Change in volume per atom and distance to the site's neighbours in a set of sulfur-doped crystals

Listed here are 7 sulfur-doped crystals together with their change in volume per atom and distance to the site's neighbours, each value having been calculated at the PET-OMat-S level in UPET.

| crystal | crystal structure | defect | change in volume (%) | mean distance to neighbours (Å) |
|---|---|---|---|---|
| Cs2IBr | I4/mmm | S-doped, −0.8% biaxial strain in the (001) plane, cell of 32 atoms | -0.076 | 3.7612 |
| Ga5InAs5P | P3m1 | S-doped, cell of 36 atoms | -0.022 | 2.5272 |
| ScInN2 | C2/m | S-doped, cell of 32 atoms | 3.854 | 2.5232 |
| LiCl | Immm | S-doped, +1.6% biaxial strain in the (110) plane, cell of 32 atoms | 1.800 | 2.4391 |
| K4ZnP2 | R-3m | S-doped, cell of 28 atoms | 0.447 | 2.2143 |
| Ba3SiO5 | I4/mcm | S-doped, cell of 36 atoms | 4.425 | 2.1229 |
| ZnSiN2 | P3m1 | S-doped, cell of 36 atoms | 3.280 | 2.0792 |

The distance to the site's neighbours is largest for S-doped Cs2IBr, with 3.7612 Å, and smallest for S-doped ZnSiN2, with 2.0792 Å. As a rule, those crystals whose distance to the site's neighbours is larger have a change in volume per atom that is smaller. Not every crystal fits. S-doped ScInN2 has a larger distance to the site's neighbours than S-doped K4ZnP2 (2.5232 Å against 2.2143 Å), but a larger change in volume per atom (3.854 % against 0.447 %). S-doped Ga5InAs5P and S-doped ScInN2 have nearly the same distance to the site's neighbours, 2.5272 Å and 2.5232 Å, yet their changes in volume per atom differ clearly, at -0.022 % and 3.854 %.